### Longitudinal speed of sound, density, estimated Vickers hardness and elastic constant C11 for a set of crystals that contain gallium

UPET 0.3.1 calculations at the PET-OMat-S+D3(BJ) level gave the longitudinal speed of sound, density, estimated Vickers hardness and elastic constant C11 of 6 crystals that contain gallium shown in the table.

```
crystal,structure,longitudinal speed of sound (km/s),density (g/cm³),estimated Vickers hardness (GPa),C11 (GPa)
Ga3InSb4,P-4m2,3.8,5.56,4,85.85
GaInBP3,P3m1,5.5,4.25,4,133.55
Al6GaAs7,I-4m2,5.6,3.93,6,133.53
GaIn2P3,I-4m2,5.0,4.59,5,124.18
Ga4In2Sb3As3,P3m1,4.1,5.48,4,96.80
Ga2InAs3,P3m1,4.4,5.34,5,104.96
```

Ranked by longitudinal speed of sound, the crystals stand in precisely the reverse order of their ranking by density. Of all crystals in the table, Ga3InSb4 has the highest density, at 5.56 g/cm³. Al6GaAs7 has the lowest, at 3.93 g/cm³.